Density of states near the Fermi level and defect formation energy across a set of point defects in crystals that contain hafnium

Using PBE in VASP 6.6.1, density of states near the Fermi level and defect formation energy were calculated for 10 point defects in crystals that contain hafnium, and the table gives the results.

| crystal | crystal structure | defect | DOS within 0.4 eV of the Fermi level (states/eV per atom) | defect formation energy (eV) |
|---|---|---|---|---|
| Hf2Si2PI | P4mm | I vacancy, cell of 23 atoms | 0.36 | 2.43 |
| Hf4Al2CN | P-3m1 | C-on-N antisite, cell of 32 atoms | 0.34 | 1.23 |
| Hf2TiN3 | P-3m1 | Ti vacancy, cell of 47 atoms | 0.33 | 3.00 |
| HfTiN2 | Cm | Ti vacancy (site 1 of 3), cell of 23 atoms | 0.32 | 2.46 |
| Zr4HfCN4 | Cm | N vacancy (site 4 of 4), cell of 29 atoms | 0.32 | 3.18 |
| HfNbC2 | Pmmn | Hf vacancy, cell of 31 atoms | 0.27 | 6.71 |
| Zr3Hf3CN5 | Cm | C-on-N antisite (site 5 of 5), cell of 36 atoms | 0.26 | 1.89 |
| Zr3HfCN3 | R3m | Zr vacancy (site 2 of 3), cell of 31 atoms | 0.26 | 4.80 |
| HfMnBe24 | C2/m | Be vacancy (site 1 of 10), cell of 25 atoms | 0.25 | 2.13 |
| Hf3TiC2N2 | P4mm | C-on-N antisite (next to 5 Hf and 1 Ti), cell of 32 atoms | 0.24 | 1.53 |

At the top of the range, the I vacancy in Hf2Si2PI reaches a density of states near the Fermi level of 0.36 states/eV per atom. At the bottom stands the C-on-N antisite in Hf3TiC2N2 with 0.24 states/eV per atom. The density of states near the Fermi level does not follow the defect formation energy in any clear way across these crystals. Defect energies are given for neutral defects, with atoms exchanged with the pure elements.